In this section we look at 8 crystals of space group P-6m2, whose densities of states near the Fermi level were calculated with r2SCAN in VASP 6.6.1 and are given in the table below. The geometries entering these calculations come from a prior relaxation with PBE+D3(BJ). We should add that the mean atomic mass does not come from the calculations, since it is fixed by the chemical formula alone.

| crystal | DOS within 0.2 eV of the Fermi level (states/eV per atom) | mean atomic mass (u) |
|---|---|---|
| WMoBr2N2 | 0.7 | 77.94 |
| VWS4 | 0.1 | 60.50 |
| VCrS4 | 0.1 | 38.53 |
| NbWS4 | 0.4 | 67.50 |
| TaBiSe4 | 0.7 | 117.64 |
| TiTaSe4 | 0.5 | 90.78 |
| VMoSe2S2 | 0.3 | 61.49 |
| VMoS4 | 0.1 | 45.86 |

The table suggests that the mean atomic mass generally follows the density of states near the Fermi level: crystals whose density of states near the Fermi level is higher mostly have a mean atomic mass that is higher too. WMoBr2N2 is one case that doesn't fit. Its density of states near the Fermi level of 0.7 states/eV per atom is higher than the 0.5 states/eV per atom of TiTaSe4. Its mean atomic mass of 77.94 u is lower than the 90.78 u of TiTaSe4. Splitting the table into the 5 crystals that contain sulfur and those that do not, we find mean values of the density of states near the Fermi level of 0.2 states/eV per atom and 0.6 states/eV per atom respectively.